Calculations with r2SCAN in GPAW have given us the maximum atomic spin moments of 14 crystals that contain vanadium, which are set out in the table below. All calculations start from structures that had previously been relaxed with PBE+D3(BJ). We list the mean atomic mass only for reference, since it follows from the chemical formula and not from the calculations.

| crystal | max. spin moment of an atom (μB) | mean atomic mass (u) |
|---|---|---|
| VWTe2Se2 (P3m1) | 1.022 | 108.0 |
| VTe2 (CdI2 type) | 1.458 | 102.0 |
| VI2 (CdI2 type) | 2.565 | 101.6 |
| Hf2VSnSe8 (P-3m1) | 1.473 | 96.5 |
| NbVSe4 (P-6m2) | 1.089 | 76.6 |
| VWSe2S2 (P-6m2) | 1.001 | 76.1 |
| VSn2Se4S2 (C2/m) | 1.392 | 74.3 |
| VAlSe4 (P2/m) | 0.878 | 65.6 |
| NbVTeS3 (P3m1) | 0.902 | 61.3 |
| HfVS4 (P-3m1) | 1.233 | 59.6 |
| VWMo2S8 (P3m1) | 0.911 | 56.9 |
| VMoSeS3 (P3m1) | 0.915 | 53.7 |
| VAlSe2S2 (Pm) | 0.799 | 50.0 |
| V2SeS3 (P-6m2) | 0.935 | 46.2 |

Looking across the table, the mean atomic mass and the maximum atomic spin moment mostly move together, so that a higher mean atomic mass usually comes with a larger maximum atomic spin moment. The comparison between VAlSe4 and V2SeS3 runs the other way. Although the mean atomic mass of VAlSe4 is higher, at 65.6 u against 46.2 u, its maximum atomic spin moment is smaller, at 0.878 μB against 0.935 μB. With a mean atomic mass of 108.0 u against 96.5 u for Hf2VSnSe8, VWTe2Se2 too has the higher mean atomic mass of its pair, and yet its maximum atomic spin moment, at 1.022 μB, is smaller than the 1.473 μB found for Hf2VSnSe8. The largest maximum atomic spin moment in the table belongs to VI2 (2.565 μB), and the smallest to VAlSe2S2 (0.799 μB). VTe2 and VI2 have almost the same mean atomic mass (102.0 u and 101.6 u), yet their maximum atomic spin moment differs clearly, at 1.458 μB and 2.565 μB. The 8 crystals that contain sulfur have a mean maximum atomic spin moment of 1.011 μB, against 1.414 μB for the remaining ones.